# Calculated minimum direct gap and electronic permittivity for crystals of three elements

The rows hold 11 crystals of three elements. Their minimum direct gap and electronic permittivity are calculated values, obtained with r2SCAN+D3(BJ) in the unnamed plane-wave code. The geometries come from an earlier relaxation with r2SCAN. The mean atomic mass was not computed. It is read off the chemical formula.

| crystal | structure | mean atomic mass (u) | minimum direct gap (eV) | electronic relative permittivity |
|---|---|---|---|---|
| HfCdO3 | R-3 | 67.78 | 3.715 | 4.290 |
| SrHfO3 | R-3 | 62.82 | 5.267 | 3.629 |
| Ba4ClF7 | Pm | 59.81 | 6.728 | 2.447 |
| Y2CdS4 | spinel | 59.78 | 1.578 | 5.519 |
| ZrHfO4 | Pc | 55.62 | 4.393 | 4.699 |
| Cu2SiS3 | Cmc2_1 | 41.89 | 1.758 | 7.817 |
| LiNbO3 | R3c | 29.57 | 4.073 | 4.902 |
| K3NbO8 | I-42m | 28.18 | 3.434 | 2.664 |
| Ca4ClF7 | Pm | 27.40 | 6.649 | 2.295 |
| Na3NbO8 | I-42m | 24.16 | 3.245 | 2.754 |
| Mg4ClF7 | Pm | 22.14 | 5.136 | 1.982 |

No crystal in the table exceeds Cu2SiS3 in electronic permittivity, at 7.817. None falls below Mg4ClF7, at 1.982. Minimum direct gap and electronic permittivity run in opposite directions, as a rule. A larger minimum direct gap mostly comes with a lower electronic permittivity. One exception is ZrHfO4. Its minimum direct gap is larger than that of K3NbO8, 4.393 eV against 3.434 eV. Yet its electronic permittivity is higher, 4.699 against 2.664. Compare also LiNbO3 and Na3NbO8. LiNbO3 has the larger minimum direct gap: 4.073 eV, while Na3NbO8 has 3.245 eV. Its electronic permittivity is nevertheless higher: 4.902, while Na3NbO8 has 2.754. Of the crystals, 3 contain chlorine. Their mean electronic permittivity is 2.241, against 4.534 for the others.